**Crystals of space group Immm compared by formation energy, Young's modulus, bulk modulus and density**

For 17 crystals of space group Immm, the following table gives the formation energy, Young's modulus, bulk modulus and density. All values were calculated with MACE-MPA-0, using MACE 0.3.16.

```
crystal,formation energy (eV/atom),Young's modulus (GPa),bulk modulus (GPa),density (g/cm³)
Ti2NbN3,-1.51,332.9,267.65,6.4
Co5NiPt2,-0.03,289.1,219.52,12.5
Si3GeSn4O16,-2.07,308.9,215.67,5.9
Ta3WSi8,-0.39,340.3,215.26,9.3
V3WSi8,-0.41,327.3,209.57,6.0
Co2Rh,0.06,267.4,207.88,9.9
TaNbRu2O8,-1.98,165.9,201.51,7.2
Nb3WSi8,-0.45,322.2,200.68,6.7
Sc2GaN3,-1.28,286.8,195.79,5.1
Ni5Pd2,0.04,205.2,189.85,9.8
Lu2In3N5,-0.64,266.3,170.12,9.8
NiPd2Si6,-0.24,66.8,142.04,5.3
Cd5SeS4,-0.50,77.8,67.28,6.0
Pb3SeS2,-0.55,58.7,47.54,7.5
Sc2TeS2,-1.68,73.4,42.76,3.7
K2MgO2,-1.65,31.7,33.38,2.4
Ba3LaPb2,-0.44,29.4,22.01,6.1
```

By and large, bulk modulus and Young's modulus rise together in this table, with a higher bulk modulus usually meaning a higher Young's modulus. The tendency has exceptions. One is Co5NiPt2, which has a higher bulk modulus than V3WSi8 (219.52 GPa against 209.57 GPa) but a Young's modulus of 289.1 GPa, lower than the 327.3 GPa of V3WSi8.